**Minimum optical phonon frequency, maximum zone-centre phonon frequency without LO shift and mean nearest-neighbour distance for a set of crystals that contain molybdenum**

For 6 crystals that contain molybdenum, the minimum optical phonon frequency, maximum zone-centre phonon frequency without LO shift and mean nearest-neighbour distance were calculated with CHGNet 0.3.0+D3(BJ) using the chgnet package. The results are collected in the following table.

```
crystal,structure,min. optical phonon at Γ (cm⁻¹),"max. phonon at Γ, no LO shift (cm⁻¹)",mean nearest-neighbour distance (Å)
WMoSe4,P-6m2,16.9,318.10,2.5368
MoSe2,R3m,127.2,307.25,2.5342
MoSeS,P-6m2,21.4,402.78,2.4715
W3MoS8,P-6m2,12.5,422.45,2.4106
ZrHfMo2O8,P2/m,-163.3,624.65,2.1705
ZrMoO5,Pm,-169.5,854.02,1.9164
```

MoSe2 shows the highest minimum optical phonon frequency, 127.2 cm⁻¹, whereas ZrMoO5 shows the lowest, -169.5 cm⁻¹. A higher maximum zone-centre phonon frequency without LO shift generally goes together with a lower minimum optical phonon frequency in this table. Comparing MoSeS with WMoSe4 gives a counterexample. The maximum zone-centre phonon frequency without LO shift is higher for MoSeS (402.78 cm⁻¹ against 318.10 cm⁻¹), while the minimum optical phonon frequency is higher (21.4 cm⁻¹ against 16.9 cm⁻¹). The 3 crystals that contain selenium have a mean minimum optical phonon frequency of 55.2 cm⁻¹, the remaining ones a mean of -106.8 cm⁻¹. Where a phonon frequency appears with a minus sign in the table, it represents an imaginary mode. The structure in question is therefore not stable in this arrangement.